For 10 crystals that contain oxygen we calculated the effective hole mass, density and band gap with PBEsol in VASP, and the results are in the table below. The band gaps from PBEsol typically fall short of the measured ones.

| crystal | hole mass (mₑ) | density (g/cm³) | band gap (eV) |
|---|---|---|---|
| V2BiSbO8 (P422) | 0.299 | 6.4 | 0.727 |
| CaLi2Ta2O7 (I4/mmm) | 1.605 | 6.3 | 2.077 |
| ScNbO4 (I4_1/a) | 1.711 | 5.2 | 3.336 |
| InNi2PO6 (R3) | 2.909 | 6.2 | 0.973 |
| SrCaTi2O6 (Fm-3m) | 1.117 | 4.6 | 1.835 |
| V2ZnO6 (C2/m) | 1.208 | 4.5 | 2.132 |
| Hf3Si2Ge2SnO16 (Pmm2) | 1.571 | 7.3 | 1.743 |
| CuBiO2 (Immm) | 1.298 | 7.8 | 0.577 |
| Sr4Ti3O10 (I4/mmm) | 1.425 | 5.1 | 1.821 |
| HfW2SnN4O4 (Cm) | 2.495 | 7.9 | 1.461 |

The highest density in the table belongs to HfW2SnN4O4 (7.9 g/cm³), the lowest density to V2ZnO6 (4.5 g/cm³). On the whole, the band gap and the density move in opposite directions: a larger band gap tends to come with a lower density. CaLi2Ta2O7 and Sr4Ti3O10 go the other way. Although the band gap of CaLi2Ta2O7 (2.077 eV) is larger than that of Sr4Ti3O10 (1.821 eV), the density of CaLi2Ta2O7 (6.3 g/cm³) is higher than that of Sr4Ti3O10 (5.1 g/cm³). ScNbO4 and SrCaTi2O6 are a further case. With a band gap of 3.336 eV against 1.835 eV, ScNbO4 has the larger band gap, and still its density is higher: 5.2 g/cm³ for ScNbO4, 4.6 g/cm³ for SrCaTi2O6.